Calculations with the unnamed code at the PBEsol level have now been completed for 11 films that contain phosphorus, and the table gives their mean nearest-neighbour distance, band gap and surface energy.

```
crystal,crystal structure,film,mean nearest-neighbour distance (Å),band gap (eV),surface energy (J/m²)
AlB2PN2(100),Imm2,3.8 Å,1.5279,0.000,2.3
InBP2(11-20),R3m,7.3 Å,2.0817,0.540,0.2
Ni2AsP(010),C2/m,5.2 Å,2.2237,0.000,1.3
CuP2(110),P2_1/c,7.1 Å,2.2259,0.000,0.8
YP5(001),P2_1/m,5.2 Å,2.2461,0.000,1.0
Al5As2P3(100),Imm2,7.9 Å,2.3567,1.241,0.9
Al2Ga3SbP4(11-20),R3m,7.9 Å,2.3659,0.873,0.7
TaNbP2(100),Imm2,5.0 Å,2.4414,0.000,3.0
Nb4As3P(010),Cm,3.4 Å,2.4654,0.000,2.1
Hf4BiAsP2(11-20),P-6m2,5.6 Å,2.5277,0.000,1.8
In2TlP3(11-20),P3m1,8.4 Å,2.5336,0.953,0.6
```

Crystals with a larger band gap mostly have a lower surface energy, though not in every case. For Al5As2P3(100) and InBP2(11-20), things go the other way: Al5As2P3(100) leads in band gap with 1.241 eV against 0.540 eV, but its surface energy is higher, at 0.9 J/m² compared with 0.2 J/m². For surface energy, the range runs from 0.2 J/m² for InBP2(11-20) up to 3.0 J/m² for TaNbP2(100).